The following table presents the volume per atom and density of 7 crystals of space group Pmm2 that contain phosphorus, as calculated with r2SCAN using VASP.

```
crystal      volume per atom (Å³)  density (g/cm³)
Al4Sb3P                      27.0             3.88
GaIn3As2P2                   25.6             5.08
In4Sb3P                      32.7             5.44
Be3AsP                       13.9             3.17
AlGaIn2SbP3                  24.9             4.50
Ga4Sb3P                      26.5             5.30
GaIn3Sb3P                    31.1             5.42
```

The values of the density span the interval between 3.17 g/cm³, found for Be3AsP, and 5.44 g/cm³, found for In4Sb3P. The volume per atom and the density vary largely in the same direction: a larger volume per atom usually coincides with a higher density. A counterexample is provided by Al4Sb3P and GaIn3As2P2. With a volume per atom of 27.0 Å³, Al4Sb3P exceeds the 25.6 Å³ of GaIn3As2P2 in this respect, yet its density is lower: 3.88 g/cm³, as opposed to 5.08 g/cm³ for GaIn3As2P2. The density of a crystal equals its mean atomic mass divided by its volume per atom. With the mass in u and the volume in Å³, multiplication by 1.6605 gives the density in g/cm³. Descending one group of the periodic table in a single element gives the series Al4Sb3P 3.88 g/cm³, Ga4Sb3P 5.30 g/cm³, In4Sb3P 5.44 g/cm³, along which the density increases throughout. A comparison of averages gives a mean density of 5.11 g/cm³ for the 4 crystals that contain indium, against 4.12 g/cm³ for all other entries.